The band gap, mean nearest-neighbour distance, refractive index and static permittivity of 6 crystals that contain oxygen were calculated with LDA, using the unnamed plane-wave code, and are collected in the table.

| crystal | structure | band gap (eV) | mean nearest-neighbour distance (Å) | long-wavelength refractive index | static relative permittivity |
|---|---|---|---|---|---|
| ScVO4 | I4_1/a | 2.397 | 1.791 | 2.50 | 22 |
| ThHfSi2O8 | I-4m2 | 4.681 | 1.728 | 1.97 | 13 |
| SiGeO4 | Cmmm | 3.414 | 1.792 | 1.96 | 12 |
| SnO2 | P3_121 | 1.522 | 1.942 | 2.08 | 10 |
| Li2SiO3 | Cmc2_1 | 5.449 | 1.703 | 1.65 | 6 |
| HfSnO4 | F-43m | 3.809 | 1.913 | 1.52 | 4 |

The mean nearest-neighbour distance ranges from 1.703 Å for Li2SiO3 to 1.942 Å for SnO2. In most cases, the mean nearest-neighbour distance is smaller where the band gap is larger. The tendency does not hold for HfSnO4 relative to ScVO4: with 3.809 eV against 2.397 eV, HfSnO4 has the larger band gap, but its mean nearest-neighbour distance of 1.913 Å is larger than that of ScVO4, 1.791 Å.

Band gaps calculated with LDA are usually smaller than measured ones.